Calculations with PBE in GPAW yield the volume per atom and density for 16 crystals of space group C2/m that contain tungsten. These values make up the table. The formula alone fixes the mean atomic mass listed in the table.

| crystal | volume per atom (Å³) | mean atomic mass (u) | density (g/cm³) |
|---|---|---|---|
| HfGa6W | 16.390 | 97.58 | 9.9 |
| W7Mo | 16.068 | 172.85 | 17.9 |
| ZrGa6W | 16.443 | 86.68 | 8.8 |
| W3Mo2 | 15.980 | 148.68 | 15.4 |
| TaW7 | 16.333 | 183.48 | 18.7 |
| TiGa6W | 15.640 | 81.26 | 8.6 |
| W3Si4Ge2 | 14.272 | 89.90 | 10.5 |
| TiTa4WC6 | 10.931 | 85.63 | 13.0 |
| Zr4V4ReW3 | 17.461 | 108.87 | 10.4 |
| Ti2WSnS8 | 21.380 | 54.56 | 4.2 |
| W2Mo | 15.999 | 154.54 | 16.0 |
| TaNbW2 | 16.950 | 160.38 | 15.7 |
| HfTa2W4N7 | 10.911 | 98.13 | 14.9 |
| Ta3WC4 | 11.024 | 96.84 | 14.6 |
| Hf2TiWO8 | 12.070 | 59.72 | 8.2 |
| CrWB8 | 8.050 | 32.23 | 6.6 |

- Where the density is higher, the mean atomic mass is usually higher too.
- TiTa4WC6 and HfGa6W form an exception. The density of TiTa4WC6 (13.0 g/cm³) is higher than that of HfGa6W (9.9 g/cm³). Even so, the mean atomic mass of TiTa4WC6 (85.63 u) is lower than that of HfGa6W (97.58 u).
- The atoms in HfGa6W are heavier than those in TiTa4WC6. They also occupy more room, 16.390 Å³ per atom against 10.931 Å³. The volume difference is the larger effect, and it makes HfGa6W the less dense crystal.
- Of the crystals in the table, 3 contain molybdenum. Their density averages 16.4 g/cm³, against 11.1 g/cm³ for the others.